Below, 6 crystals of space group R-3m that contain oxygen are listed together with their isotopically pure lattice thermal conductivity at 300 K, maximum zone-centre phonon frequency without LO shift, Young's modulus and elastic constant C44. All values were obtained from calculations with PET-OMat-S in UPET.

| crystal | lattice thermal conductivity at 300 K, single isotopes (W/(m K)) | max. phonon at Γ, no LO shift (cm⁻¹) | Young's modulus (GPa) | C44 (GPa) |
|---|---|---|---|---|
| CuScO2 | 23.5 | 670.10 | 124.3 | 20.0 |
| InCuO2 | 19.5 | 627.18 | 110.8 | 25.1 |
| AlCuO2 | 47.8 | 728.60 | 194.0 | 32.9 |
| Mg2ZnCdO4 | 5.7 | 595.92 | 183.5 | 61.9 |
| Mg3Zn2O5 | 7.1 | 638.48 | 207.0 | 65.4 |
| Al2CO | 11.8 | 734.90 | 293.1 | 102.0 |

Values of Young's modulus extend from 110.8 GPa, calculated for InCuO2, up to 293.1 GPa, calculated for Al2CO. As a rule, crystals whose elastic constant C44 is higher also have a higher Young's modulus.

An exception is formed by InCuO2 and CuScO2: InCuO2 has the higher elastic constant C44 (25.1 GPa against 20.0 GPa), yet its Young's modulus is lower (110.8 GPa against 124.3 GPa). For the 3 crystals that contain copper, the mean Young's modulus amounts to 143.0 GPa. For all others it is 227.9 GPa.